Computed minimum direct gaps for crystals of space group P-4m2

For 9 crystals of space group P-4m2, the table gives minimum direct gaps as calculated with MS2 in GPAW. All structures come from an earlier relaxation with PBE, a different method. Mean atomic masses are taken from the formula and are not results of the calculations.

```
crystal	mean atomic mass (u)	minimum direct gap (eV)
MgZnO2	30	1.94
GeSiC2	31	2.06
SiSnC2	43	2.18
AlInP2	51	2.11
Ga2AsP	61	1.31
SiPbC2	65	1.08
AlInAs2	73	0.96
Cd2SeS	84	1.03
InAlSb2	96	0.76
```

SiSnC2 shows the largest minimum direct gap here (2.18 eV), InAlSb2 the smallest (0.76 eV). Crystals with a larger minimum direct gap mostly have a lower mean atomic mass, though not without exceptions. Against the trend, the mean atomic mass of SiSnC2 (43 u) is higher than that of MgZnO2 (30 u), even though the minimum direct gap of SiSnC2 is larger, 2.18 eV against 1.94 eV.